## Computed minimum direct gap and effective hole mass for a set of crystals that contain aluminium

The table below lists the minimum direct gap and effective hole mass of 14 crystals that contain aluminium, as calculated with LDA in FLEUR MaX-R8.1. The crystal structures used here had previously been relaxed with r2SCAN.

| crystal | structure | minimum direct gap (eV) | hole mass (mₑ) |
|---|---|---|---|
| AlAgSiS4 | I-4 | 3.01 | 1.408 |
| LaSc2AlO6 | P-3m1 | 3.04 | 1.260 |
| La2YAl3O9 | P-3m1 | 3.41 | 0.846 |
| AlN | wurtzite | 4.27 | 0.679 |
| ScAlO3 | cubic perovskite | 2.24 | 0.632 |
| SrTiAl2O6 | P4/mmm | 0.86 | 0.620 |
| Sc2AlIn3N6 | C2/m | 2.35 | 0.484 |
| AlGa5N6 | R3 | 2.28 | 0.480 |
| AlP | wurtzite | 2.27 | 0.428 |
| Sc2AlN3 | C2/m | 0.36 | 0.306 |
| Al4As3P | P-43m | 1.25 | 0.250 |
| ZnAlAsSe | R3m | 1.21 | 0.221 |
| AlSb | wurtzite | 0.91 | 0.193 |
| GaAlSb2 | P-4m2 | 0.34 | 0.068 |

The effective hole masses range from 0.068 mₑ for GaAlSb2 to 1.408 mₑ for AlAgSiS4. In general, the minimum direct gap is larger where the effective hole mass is larger.

A counterexample is AlAgSiS4, whose effective hole mass (1.408 mₑ) is larger than that of AlN (0.679 mₑ) but whose minimum direct gap (3.01 eV) is smaller than the value for AlN (4.27 eV). The 4 crystals that contain oxygen have a mean effective hole mass of 0.840 mₑ, against 0.452 mₑ for the rest.